**Calculation of volume per atom and effective hole mass for crystals that contain niobium**

For 15 crystals that contain niobium, the volume per atom and effective hole mass were calculated with the unnamed code at the r2SCAN level. The results are given in the table. The column for the mean atomic mass is given by the formula and does not depend on the calculations.

| crystal | structure | mean atomic mass (u) | volume per atom (Å³) | hole mass (mₑ) |
|---|---|---|---|---|
| YNbSiGeO8 | I-4m2 | 34 | 11.47 | 2.99 |
| SrNb6O16 | Amm2 | 39 | 12.91 | 2.53 |
| Sr2Nb2O7 | C2/m | 43 | 17.84 | 1.99 |
| YScNb2O8 | P2 | 37 | 12.03 | 1.91 |
| YNbO4 | P2_1 | 41 | 11.99 | 1.78 |
| TaNbAg2O6 | R-3 | 59 | 12.12 | 1.77 |
| TaNbS5 | P1 | 62 | 23.17 | 1.77 |
| Cs2NbW2SbO12 | C2/m | 58 | 15.44 | 1.76 |
| BaSr4Ta2Nb2O15 | P3m1 | 53 | 13.58 | 1.48 |
| TaNbGa2O8 | I-42d | 45 | 12.13 | 1.36 |
| NbBiO4 | P2/c | 61 | 13.22 | 0.88 |
| ScNbPb2O6 | Amm2 | 65 | 13.97 | 0.62 |
| NbGaPb2O6 | Amm2 | 67 | 12.87 | 0.60 |
| MgNb2S4 | Pnnm | 48 | 18.10 | 0.53 |
| NbAuN2 | R-3m | 79 | 13.37 | 0.12 |

Crystals with a higher mean atomic mass tend to have a smaller effective hole mass. A departure from this tendency is seen for TaNbS5 and MgNb2S4. Although the mean atomic mass of TaNbS5 (62 u) is higher than that of MgNb2S4 (48 u), its effective hole mass is larger, at 1.77 mₑ against 0.53 mₑ. When the crystals are divided according to whether they contain yttrium, mean effective hole masses of 2.23 mₑ (for the 3 that do) and 1.28 mₑ (for the others) are found.